Here we compare 7 crystals of space group I-42m. We calculate their mean nearest-neighbour distance, band gap and effective electron mass with vdW-DF-cx, using SIESTA.

```
crystal     mean nearest-neighbour distance (Å)  band gap (eV)  electron mass (mₑ)
TiSn3O8                                    1.99            1.5               0.320
Hf3TiO8                                    1.98            3.4               2.916
Ca2GaCuTe4                                 2.73            0.7               0.174
TiZnCu2S4                                  2.29            0.7               1.118
Mg2GaCuTe4                                 2.66            0.9               0.120
K3NbO8                                     1.85            2.7               2.326
ZrHf3O8                                    2.07            4.3               0.856
```

On the whole, the crystals with the larger mean nearest-neighbour distance have the smaller effective electron mass. Compare TiZnCu2S4 and TiSn3O8. The mean nearest-neighbour distance of TiZnCu2S4 is larger, 2.29 Å against 1.99 Å, but its effective electron mass is larger: 1.118 mₑ against 0.320 mₑ. The mean nearest-neighbour distance is largest for Ca2GaCuTe4 and smallest for K3NbO8: 2.73 Å against 1.85 Å.